For 8 crystals of space group Pm that contain sulfur, the shear modulus, longitudinal speed of sound, density and transverse speed of sound were calculated with PBE. The calculations were run in the unnamed code, and the results are collected in the table below.

| crystal | shear modulus (GPa) | longitudinal speed of sound (km/s) | density (g/cm³) | transverse speed of sound (km/s) |
|---|---|---|---|---|
| Ge3SnTe2S2 | 17 | 2.9 | 5.201 | 1.790 |
| Zr2As3PS12 | 8 | 3.1 | 2.695 | 1.712 |
| Ge3SnTe2SeS | 16 | 2.9 | 5.413 | 1.726 |
| KNaH2S2 | 5 | 3.2 | 1.633 | 1.825 |
| Zr2AsP3S12 | 11 | 3.6 | 2.586 | 2.028 |
| MgZnCd2S3O | 16 | 4.1 | 4.044 | 1.990 |
| ZrAsPS6 | 9 | 3.3 | 2.639 | 1.870 |
| Sb4Te4SeS | 9 | 2.1 | 5.581 | 1.253 |

The table shows a tendency for the density to decrease as the longitudinal speed of sound increases. The tendency does not hold for MgZnCd2S3O and KNaH2S2: MgZnCd2S3O has the higher longitudinal speed of sound, 4.1 km/s against 3.2 km/s, but a higher density, 4.044 g/cm³ against 1.633 g/cm³.